# A look at minimum direct gaps in crystals that contain zirconium

Using Quantum ESPRESSO and LDA, we calculated the minimum direct gaps for 16 crystals that contain zirconium, and the table shows the results. Mean atomic masses need no calculations of this kind, since the formula fixes them. One caution applies here. Whether every one of these crystals can be made is not something such calculations reveal, and some are known only on paper.

```
crystal,structure,mean atomic mass (u),minimum direct gap (eV)
ZrPbS3,Pnma,78.9,0.94
ZrPb3O5,I4/mcm,88.1,1.59
SrZrSO2,P4/mmm,48.6,2.30
PbZrO3,cubic perovskite,69.3,2.37
Li2ZrMoO6,R-3,29.7,2.38
Ba2ZrTiO6,Fm-3m,51.0,2.38
ZrTiO4,P-4m2,33.8,2.49
ZrSiO4,Pmmn,30.6,2.50
NaZrNbPbO6,F-43m,51.0,2.52
Ba4Zr3PbO12,Im-3m,61.1,2.56
Sr2ZrTiO6,I4/m,41.0,2.80
ZrTiO4,Pc,33.8,3.03
Ba4Zr3HfO12,Im-3m,59.7,3.32
Zr3HfO8,P4/mmm,48.3,3.40
ZrHf2TiO8,P-42m,52.0,3.46
BaZr2PbO6,P4/mmm,62.3,3.50
```

BaZr2PbO6 has the largest minimum direct gap in the table, at 3.50 eV, and ZrPbS3 the smallest, at 0.94 eV. Knowing the mean atomic mass of a crystal here tells you little about its minimum direct gap. The 3 crystals that contain hafnium have a mean minimum direct gap of 3.39 eV, compared with 2.41 eV for the rest.